## Table of formation energy, lattice parameter a and lattice parameter b for crystals of space group P2_1/m that contain ruthenium

With PET-OMat-S in UPET 0.3.1, the formation energy, lattice parameter a and lattice parameter b were calculated for 10 crystals of space group P2_1/m that contain ruthenium, and the table collects the results.

| crystal | formation energy (eV/atom) | a (Å) | b (Å) |
|---|---|---|---|
| Ti2NiRuSi2 | -0.81 | 6.16 | 3.81 |
| Ru2SiGe | -0.38 | 5.85 | 3.03 |
| PdRuSi2 | -0.58 | 5.67 | 3.12 |
| NiRuGe2 | -0.25 | 5.65 | 3.18 |
| ZrHfRuN3 | -1.11 | 5.62 | 3.21 |
| NiRuSiGe | -0.38 | 5.60 | 3.09 |
| RuRe3 | 0.06 | 5.52 | 2.75 |
| RuMo3 | 0.22 | 5.50 | 2.75 |
| MnRuP2 | -0.61 | 5.45 | 3.02 |
| CoNiRu | 0.14 | 4.40 | 2.59 |

In the table, the largest lattice parameter a belongs to Ti2NiRuSi2 (6.16 Å) and the smallest lattice parameter a to CoNiRu (4.40 Å). As a tendency, crystals whose lattice parameter b is larger also have a larger lattice parameter a. An exception is ZrHfRuN3: its lattice parameter b is larger than that of Ru2SiGe (3.21 Å against 3.03 Å), yet its lattice parameter a is smaller (5.62 Å against 5.85 Å). For the 4 crystals that contain silicon, the lattice parameter a averages 5.82 Å. The remaining crystals average 5.36 Å.